### Calculated volume per atom, density and formation energy of crystals that contain silver

The table lists volume per atom, density and formation energy for 10 crystals that contain silver, calculated with MS2 in VASP 6.6.1. The column for mean atomic mass is computed from the formula alone.

| crystal | structure | mean atomic mass (u) | volume per atom (Å³) | density (g/cm³) | formation energy (eV/atom) |
|---|---|---|---|---|---|
| AgBiTe2 | P4/mmm | 143.01 | 28.61 | 8.3 | −0.04 |
| Ag3Au | Cu3Au type | 130.15 | 16.76 | 12.9 | −0.05 |
| AgRu | R-3m | 104.47 | 14.85 | 11.7 | 0.59 |
| AgMo | P4/nmm | 101.91 | 16.32 | 10.4 | 0.43 |
| CuAg | P4/mmm | 85.71 | 14.03 | 10.1 | 0.11 |
| AlAgSe2 | I-42d | 73.20 | 24.30 | 5.0 | −0.63 |
| Ca3Ag3AsP2 | P-6 | 64.52 | 20.28 | 5.3 | −0.77 |
| AlNiCuAg | F-43m | 64.27 | 12.99 | 8.2 | −0.13 |
| AlAgSeS | I2_12_12_1 | 61.47 | 22.58 | 4.5 | −0.72 |
| TaNbAg2O6 | R-3 | 58.56 | 12.20 | 8.0 | −1.94 |

The formation energy ranges from −1.94 eV/atom for TaNbAg2O6 to 0.59 eV/atom for AgRu. Where the density is higher, the formation energy is usually higher too. Compared with AgMo, Ag3Au has a higher density (12.9 g/cm³ against 10.4 g/cm³) but a lower formation energy (−0.05 eV/atom against 0.43 eV/atom), contrary to the tendency. TaNbAg2O6 and AlAgSe2 also depart from the tendency. TaNbAg2O6 has the higher density, 8.0 g/cm³ compared with 5.0 g/cm³, but its formation energy of −1.94 eV/atom is lower than the −0.63 eV/atom of AlAgSe2.